Calculated distance to the site's neighbours and change in volume per atom of point defects in crystals that contain molybdenum

The 14 point defects in crystals that contain molybdenum considered here were each calculated with PET-OMAD-S, using UPET, and their distance to the site's neighbours and change in volume per atom are collected in the table.

| crystal | crystal structure | defect | mean distance to neighbours (Å) | change in volume (%) |
|---|---|---|---|---|
| Mo3P2C | R32 | S-doped, cell of 24 atoms | 2.425 | 2.435 |
| TiW2MoO8 | Cm | 12.5% N | 1.966 | 2.114 |
| LaMo6S8 | R-3 | Br-doped, cell of 30 atoms | 2.653 | 2.035 |
| WMoN2 | P3m1 | 11.1% Sb | 2.432 | 2.007 |
| WMoC2 | P-3m1 | 11.1% In | 2.306 | 1.534 |
| MoN | P6_3/mmc | 25% O | 2.272 | 1.503 |
| Al5Mo | P6_322 | Cd-doped, cell of 36 atoms | 2.830 | 1.071 |
| AlGaMo6 | Pm-3 | Cd-doped, cell of 32 atoms | 2.796 | 0.954 |
| W3Mo5 | Pmmm | 16.7% Nb | 2.733 | 0.619 |
| TiAl10Mo | P312 | Ge-doped, cell of 36 atoms | 2.807 | 0.107 |
| WMo2Si6 | C222 | P-doped, cell of 36 atoms | 2.604 | −0.099 |
| TaMoC2 | P-6m2 | N-doped, cell of 48 atoms | 2.217 | −0.238 |
| HfMoC | P3m1 | O-doped, cell of 27 atoms | 2.207 | −0.264 |
| TaWMo2P4 | Pmm2 | 25% B | 2.354 | −5.085 |

For the crystals listed, change in volume per atom and distance to the site's neighbours appear to be unrelated, at least in any clear way. The largest change in volume per atom in the table belongs to S-doped Mo3P2C, with 2.435 %. At the other end of the range lies TaWMo2P4 with 25% B, with −5.085 %.